Computed volume per atom, minimum optical phonon frequency and maximum zone-centre phonon frequency without LO shift for crystals of space group P-6m2 that contain nitrogen

Listed here are the volume per atom, minimum optical phonon frequency and maximum zone-centre phonon frequency without LO shift of 17 crystals of space group P-6m2 that contain nitrogen. Each value was computed with PET-OMat-S in UPET.

| crystal | volume per atom (Å³) | min. optical phonon at Γ (cm⁻¹) | max. phonon at Γ, no LO shift (cm⁻¹) |
|---|---|---|---|
| LiTaNCl | 13.4 | 16.41 | 573.18 |
| Cr2W3N5 | 9.7 | 33.32 | 552.45 |
| NbW2CN2 | 10.7 | 138.40 | 640.88 |
| Ta4RuN5 | 10.9 | −166.52 | 626.98 |
| ZrGeN2 | 12.9 | −217.95 | 518.73 |
| Zr3W2N5 | 11.5 | 70.12 | 582.90 |
| Nb4VN5 | 10.6 | 104.29 | 653.44 |
| Cr5W2N7 | 8.9 | 48.38 | 614.50 |
| Cr2WN3 | 9.0 | 102.90 | 540.44 |
| RuWCN | 10.3 | −168.84 | 608.13 |
| TaV4N5 | 9.1 | 110.68 | 659.62 |
| BeSiN2 | 9.7 | −511.42 | 1015.42 |
| HfTaN2 | 11.1 | 121.00 | 557.05 |
| TiNb2CN2 | 10.9 | 144.86 | 650.21 |
| Zr3HfN4 | 12.0 | 53.08 | 622.71 |
| ZrNb4C2N3 | 11.7 | 79.50 | 617.86 |
| YNbSN2 | 15.2 | 61.28 | 778.00 |

The volume per atom and the minimum optical phonon frequency show no clear relation here. The mean volume per atom is 9.2 Å³ for the 3 crystals that contain chromium and 11.4 Å³ for the rest. Ta4RuN5 and HfTaN2 nearly match in volume per atom, at 10.9 Å³ and 11.1 Å³. They differ clearly in minimum optical phonon frequency, at −166.52 cm⁻¹ and 121.00 cm⁻¹. The phonon table gives imaginary frequencies with a minus sign. A structure with such a frequency is not stable in this form.